Point defects in crystals that contain tin, calculated distance to the site's neighbours and change in volume per atom

I calculated the distance to the site's neighbours and change in volume per atom for 13 point defects in crystals that contain tin with MACE-MPA-0, using MACE 0.3.16, and list the results below.

```
crystal     crystal structure                                          defect  mean distance to neighbours (Å)  change in volume (%)
HfSi2SnO8               I-4m2                                          25% In                            2.012                  6.76
Cu2ZnSnSe4              I-42m                      Br-doped, cell of 32 atoms                            2.750                  1.34
SiSn                       Cm                      As-doped, cell of 32 atoms                            2.575                 -1.38
GeSn                     P3m1                      Bi-doped, cell of 24 atoms                            2.911                  0.88
Ba2TiSnO6               Fm-3m                      Fe-doped, cell of 40 atoms                            2.045                  0.60
AuSn                NiAs type                       V-doped, cell of 32 atoms                            2.791                 -1.08
Ge5Sn                    Imm2  4% As, +1.6% biaxial strain in the (100) plane                            2.613                 -0.07
Ca2SnO4                  Pbam                      Pb-doped, cell of 28 atoms                            2.233                  1.60
SnC                       R3m                                        4.76% Ga                            2.121                 -1.30
ZnSnO2                     Pm                                         12.5% N                            2.052                 -2.20
Ge3Sn                    C2/m                      As-doped, cell of 32 atoms                            2.603                  0.06
CdSnSb2                   R3m                      In-doped, cell of 28 atoms                            2.851                  0.71
CuSn                NiAs type                      Ni-doped, cell of 32 atoms                            2.635                 -0.67
```

The distance to the site's neighbours ranges from 2.012 Å for HfSi2SnO8 with 25% In to 2.911 Å for Bi-doped GeSn. Sorting by distance to the site's neighbours does not bring the change in volume per atom into any clear order. Taking only the 4 crystals that contain oxygen, the mean distance to the site's neighbours is 2.086 Å, compared with 2.650 Å for all other entries. With distance to the site's neighbours values of 2.012 Å and 2.045 Å, HfSi2SnO8 with 25% In and Fe-doped Ba2TiSnO6 are almost equal in this respect, yet their change in volume per atom differs clearly: 6.76 % against 0.60 %.